This table lists the distance to the site's neighbours and maximum gap near the Fermi level of 17 point defects in crystals that contain aluminium. All values were calculated with r2SCAN in the unnamed code.

| crystal | crystal structure | defect | mean distance to neighbours (Å) | max. gap near the Fermi level (eV) |
|---|---|---|---|---|
| AlGaBAs3 | P3m1 | In-doped, cell of 54 atoms | 2.540 | 0.440 |
| AlIn3N4 | Pm | Ge-doped, cell of 32 atoms | 1.924 | 0.509 |
| LiZrAlPd | F-43m | Mg-doped, cell of 32 atoms | 2.803 | 0.520 |
| Al6Ge5 | R-3c | Sb-doped, cell of 66 atoms | 2.798 | 0.651 |
| AlGa2InAs4 | P-4m2 | Ge-doped, cell of 32 atoms | 2.515 | 0.679 |
| AlGa2In3N6 | Cm | Pb-doped, cell of 36 atoms | 2.199 | 0.768 |
| Al4SbP3 | Cm | Si-doped, cell of 32 atoms | 2.413 | 0.788 |
| AlGa3In2N6 | P3m1 | C-doped, cell of 36 atoms | 1.984 | 0.866 |
| GaAlP2 | R3m | Cd-doped, cell of 28 atoms | 2.533 | 0.871 |
| AlP | zinc blende | V-doped, cell of 54 atoms | 2.387 | 1.161 |
| AlAgTe2 | I-42d | Pb-doped, cell of 32 atoms | 3.098 | 1.206 |
| AlIn3P4 | P-42m | 12.5% Se, −2.4% biaxial strain in the (001) plane | 2.655 | 1.252 |
| Al2GaP3 | P3m1 | Cd-doped, cell of 24 atoms | 2.519 | 1.587 |
| Al8SbAs7 | C2 | Ga-doped, cell of 32 atoms | 2.501 | 1.639 |
| AlGa2P3 | Imm2 | Se-doped, cell of 30 atoms | 2.538 | 1.901 |
| AlGa3O6 | R3 | Zn-doped, cell of 40 atoms | 2.063 | 3.933 |
| Al3BN4 | Cmc2_1 | Ge-doped, cell of 64 atoms | 1.871 | 4.191 |

Which crystal has the largest distance to the site's neighbours? It is Pb-doped AlAgTe2, at 3.098 Å. The smallest belongs to Ge-doped Al3BN4, at 1.871 Å. Now compare distance to the site's neighbours and maximum gap near the Fermi level. In this table there is no clear relation between them. In this table, 4 crystals contain nitrogen. Their mean distance to the site's neighbours is 1.994 Å. The remaining crystals average 2.566 Å.